In the table, 10 crystals that contain tellurium are given with their effective electron mass, effective hole mass and band gap, which were obtained from PBEsol calculations in VASP.

| crystal | electron mass (mₑ) | hole mass (mₑ) | band gap (eV) |
|---|---|---|---|
| AlAgSiTe4 (I-4) | 0.408 | 0.2 | 0.91 |
| Ba2LaAg5Te6 (C2/m) | 0.501 | 0.3 | 0.75 |
| ZnCdSiTe4 (Aem2) | 0.683 | 0.3 | 1.37 |
| PbPTe3 (P2_1/c) | 0.318 | 0.4 | 0.42 |
| Cu2B2Te3S (C2) | 0.388 | 0.2 | 0.75 |
| Cd3PbTe2Se2 (Cm) | 0.217 | 0.5 | 0.78 |
| Cd6Te3SeS2 (Cm) | 0.066 | 0.2 | 0.43 |
| Mg6Te5Se (P31m) | 0.176 | 0.5 | 2.27 |
| Mg2ZnTe3 (I-4m2) | 0.145 | 0.3 | 1.75 |
| AlAgSiTe2Se2 (C2) | 0.525 | 0.3 | 1.44 |

When the effective hole mass and the effective electron mass are compared across the table, no consistent relation is found.

It is known that PBEsol tends to give band gaps smaller than the measured values.